Listing of minimum direct gaps for crystals of four elements

The table lists minimum direct gaps for 18 crystals of four elements, calculated with PBE+rVV10L in VASP 6.6.1. Structure relaxation precedes these calculations and uses PBE. Unlike the other values, the mean atomic mass follows directly from the formula.

| crystal | mean atomic mass (u) | minimum direct gap (eV) |
|---|---|---|
| Sc2Al3InN6 (Amm2) | 31 | 0.9 |
| BaSrIn2O5 (Cc) | 59 | 1.0 |
| CsTlHBr (P4mm) | 105 | 1.7 |
| SrCaSn2O6 (Pmm2) | 46 | 1.9 |
| SrCaTi2O6 (Pmm2) | 32 | 2.4 |
| Ti2GePbO6 (I4mm) | 47 | 2.5 |
| CsTlBrF (P4mm) | 109 | 2.7 |
| CsTlIBr (P4/mmm) | 136 | 2.7 |
| ZrTi2Pb3O9 (Cmm2) | 64 | 2.9 |
| CsTlBrCl (P4mm) | 113 | 2.9 |
| Sr2ZrTiO6 (Amm2) | 41 | 3.2 |
| Sr2HfTiO6 (Amm2) | 50 | 3.2 |
| ZrTiGe4O12 (C2) | 35 | 3.2 |
| Sr2NbGaO6 (Fm-3m) | 43 | 3.3 |
| CaLaAlO4 (I4mm) | 39 | 3.4 |
| SrCaZr2O6 (Pmm2) | 41 | 3.6 |
| BaCaZr2O6 (Amm2) | 46 | 3.7 |
| SrCaHf2O6 (Pmm2) | 58 | 4.1 |

No clear trend links minimum direct gap to mean atomic mass in this table. The minimum direct gap climbs through the series SrCaTi2O6 2.4 eV, SrCaZr2O6 3.6 eV, SrCaHf2O6 4.1 eV, one group step at a time.